**Band gaps in crystals that contain sodium**

This table covers 14 crystals that contain sodium. Its columns hold the band gaps, which we obtain from WC calculations in SIESTA 5.4.2. The structures come from an earlier relaxation with PBEsol. The formula fixes the mean atomic mass, so no calculation enters it. With WC, calculated band gaps usually fall below the measured ones. Keep in mind that calculations like these do not reveal whether the crystals can all be made. Some of them exist only on paper.

\begin{tabular}{lrr}
\hline
crystal & mean atomic mass (u) & band gap (eV) \\
\hline
Na2TaNbO6 (R3) & 42 & 2.5 \\
NaLiS2 (P3m1) & 24 & 1.1 \\
Na8TiSn3O12 (C2) & 32 & 2.8 \\
NaInO (P4/mmm) & 51 & 0.0 \\
Na2SnO3 (C2/c) & 35 & 2.6 \\
Na2NbMn3O8 (R-3m) & 31 & 0.0 \\
NaLaHf2O6 (P4/mmm) & 61 & 3.5 \\
Na2SO4 (Fddd) & 20 & 5.2 \\
Na2TaMn3O8 (R-3m) & 37 & 0.0 \\
Na5InS4 (P2\_1/m) & 36 & 2.0 \\
Na4TiSnO6 (C2) & 30 & 3.0 \\
NaSrAs (P-62m) & 62 & 0.9 \\
Na2VMn3O8 (R-3m) & 28 & 0.0 \\
NaAlO2 (Fd-3m) & 20 & 1.5 \\
\hline
\end{tabular}

For NaLaHf2O6 and NaSrAs, the mean atomic mass is almost equal at 61 u and 62 u, whereas the band gap comes to 3.5 eV and 0.9 eV. In this table, the mean atomic mass and the band gap show no clear relation. The 3 crystals that contain manganese have a mean band gap of 0.0 eV, while the others average 2.3 eV.